**Crystals of four elements, with computed mean nearest-neighbour distance and Poisson's ratio**

For 15 crystals of four elements, the mean nearest-neighbour distance and Poisson's ratio were calculated with MACE-MPA-0+D3(BJ), using MACE, and the results are collected in the following table.

```
crystal     structure  mean nearest-neighbour distance (Å)  Poisson's ratio
Al3AsP2O12         C2                               1.6190             0.14
NaAg3C2O6       P-3m1                               1.7061             0.44
SiGe2SnO8        Cmmm                               1.8659             0.25
ScIn3Cu4O8       C2/m                               1.9266             0.37
LuYAl2O6        P-3m1                               1.9295             0.29
Li2TaNbO6        Pmm2                               1.9420             0.29
YAlGaN3          P2_1                               1.9563             0.32
TiCd2SiO6       Fm-3m                               1.9647             0.29
ZnIn6SiN8          Pm                               2.0322             0.32
Lu2GaInO6          R3                               2.0721             0.32
Lu2GaInO6       P-3m1                               2.1383             0.43
LaIn2SbO6       P-3m1                               2.1830             0.33
VCu3SeS3          R3m                               2.2567             0.25
WMo3TeS7         P3m1                               2.4369             0.25
GaInSeS           R3m                               2.5098             0.24
```

The mean nearest-neighbour distance ranges from 1.6190 Å for Al3AsP2O12 to 2.5098 Å for GaInSeS. When the Poisson's ratio is compared with the mean nearest-neighbour distance, no consistent pattern is found for these crystals.